Memo on effective electron mass and band gap of crystals of three elements

The table below lists the effective electron mass and band gap of 16 crystals of three elements, which I calculated with LDA in VASP 6.6.1. The crystal structures were relaxed beforehand with HSE06. Unlike the calculated columns, the mean atomic mass needs nothing beyond the formula.

| crystal | electron mass (mₑ) | band gap (eV) | mean atomic mass (u) |
|---|---|---|---|
| MgPb2S3 (Immm) | 0.235 | 0.5 | 89.1 |
| Ag2SiSe3 (Cmc2_1) | 0.093 | 0.4 | 80.1 |
| LaTaO4 (Pbca) | 0.508 | 2.5 | 64.0 |
| LuGaO3 (R-3c) | 0.380 | 3.8 | 58.5 |
| Ba2Sn3O8 (C2/m) | 0.356 | 2.2 | 58.4 |
| ScInS2 (P6_3/mmc) | 0.409 | 0.4 | 56.0 |
| TaGaO4 (P2/c) | 0.907 | 3.5 | 52.4 |
| Al2GeSe (I-42d) | 0.330 | 1.2 | 51.4 |
| LaGaO3 (R-3c) | 0.495 | 3.6 | 51.3 |
| KNbO3 (R3m) | 0.851 | 2.5 | 36.0 |
| SnSiO4 (F-43m) | 0.503 | 3.0 | 35.1 |
| Ca2Ge3O8 (C2/m) | 0.378 | 3.2 | 32.8 |
| Y2C3N6 (C2/m) | 0.782 | 2.3 | 27.1 |
| Li2MoO4 (spinel) | 2.195 | 4.1 | 24.8 |
| TiSiO4 (F-43m) | 3.436 | 4.1 | 23.3 |
| TiSiO4 (P6_3mc) | 2.695 | 4.1 | 23.3 |

I find the largest effective electron mass for TiSiO4 (F-43m), 3.436 mₑ, and the smallest effective electron mass for Ag2SiSe3, 0.093 mₑ. Mean atomic mass and effective electron mass broadly move in opposite directions. Most crystals with a higher mean atomic mass have a smaller effective electron mass.

I find that LaTaO4 and Al2GeSe break the tendency. LaTaO4 has the higher mean atomic mass (64.0 u to 51.4 u), while its effective electron mass, 0.508 mₑ, is larger than that of Al2GeSe, 0.330 mₑ. Taking only the 4 crystals that contain silicon, I get a mean effective electron mass of 1.682 mₑ, compared with 0.652 mₑ for all other entries.